The table lists the ionisation energy, electron affinity and band gap of 8 sheets that contain bismuth. All values were calculated with HSE06+D3(BJ) in VASP 6.6.1. The crystal structures had been relaxed beforehand with a different method, PBE+D3(BJ).

| crystal | form | ionisation energy (eV) | electron affinity (eV) | band gap (eV) |
|---|---|---|---|---|
| Bi2Te3 | 3 layers | 5.15 | 4.4 | 0.8 |
| BiSb3Te6 | single layer | 5.26 | 4.1 | 1.1 |
| Bi3SbTe6 | single layer | 5.58 | 4.2 | 1.3 |
| Bi2Se2S | parallel, Se over S | 5.93 | 5.0 | 1.0 |
| BiSbS3 | 2 layers | 6.07 | 5.0 | 1.1 |
| Bi2S3 | parallel, S over S | 6.68 | 5.1 | 1.6 |
| BiI3 | 4 layers | 6.90 | 3.8 | 3.1 |
| BiSbBr6 | single layer | 7.35 | 4.1 | 3.3 |

The band gap ranges from 0.8 eV for Bi2Te3 to 3.3 eV for BiSbBr6. The table shows a tendency. The ionisation energy mostly grows with the band gap.

Compare BiSb3Te6 with Bi2Se2S. The band gap is larger for BiSb3Te6 (1.1 eV against 1.0 eV). The ionisation energy is lower for BiSb3Te6 (5.26 eV against 5.93 eV). This runs against the tendency. Consider the 3 crystals that contain tellurium. Their band gap has a mean of 1.1 eV. The other crystals have a mean band gap of 2.0 eV.